### Crystals that contain barium: density of states near the Fermi level and net spin moment per atom

In the following table I have gathered the density of states near the Fermi level and net spin moment per atom of 6 crystals that contain barium, which were obtained from HSE06 calculations carried out in the unnamed code. The crystal structures used here had already been relaxed with PBEsol before these calculations were carried out.

```
crystal,DOS within 0.2 eV of the Fermi level (states/eV per atom),net moment per atom (μB)
Ba2MnCu2Se2O2 (I4/mmm),0.0,0.55
Ba2FePbO6 (Fm-3m),0.1,0.40
BaMn2Sn2 (I4/mmm),0.1,0.00
Ba2TiMnSe6 (P-3m1),0.1,0.30
BaMn2Pb2 (I4/mmm),0.2,0.00
BaMn2In2 (I4/mmm),0.6,0.00
```

In most cases, the crystals with a larger net spin moment per atom are the ones whose density of states near the Fermi level is lower, so the two properties tend to change in opposite directions.